A table of mean nearest-neighbour distance and density for crystals that contain silicon

The table below gives the mean nearest-neighbour distance and density for 13 crystals that contain silicon. All numbers come from HSE06 calculations run in VASP.

```
crystal        structure  mean nearest-neighbour distance (Å)  density (g/cm³)
CoAg2SiTe4           I-4                               2.6104              5.7
CoSi2           fluorite                               2.2912              5.2
ZnSiO3               R-3                               1.8124              5.2
Cu2HgSiSe4         I-42m                               2.3801              6.1
Si3N4               P31c                               1.7241              3.2
TiSiO4              P2_1                               1.6885              2.1
Si2SnO6             C222                               1.6431              3.1
SiO2            fluorite                               1.9528              4.4
MgAg2SiTe4           I-4                               2.6315              5.2
Zn2Si2AsP3            C2                               2.2950              3.7
SiPb6O8            F-43m                               1.9950              7.6
SiO2              P6_322                               1.6044              2.1
CoSiGe      half-Heusler                               2.3485              6.6
```

The density and the mean nearest-neighbour distance seem to rise together. There may be exceptions to this. One exception can be seen when SiPb6O8 is compared with MgAg2SiTe4. SiPb6O8 has the higher density, 7.6 g/cm³ against 5.2 g/cm³. But its mean nearest-neighbour distance is smaller, 1.9950 Å against 2.6315 Å.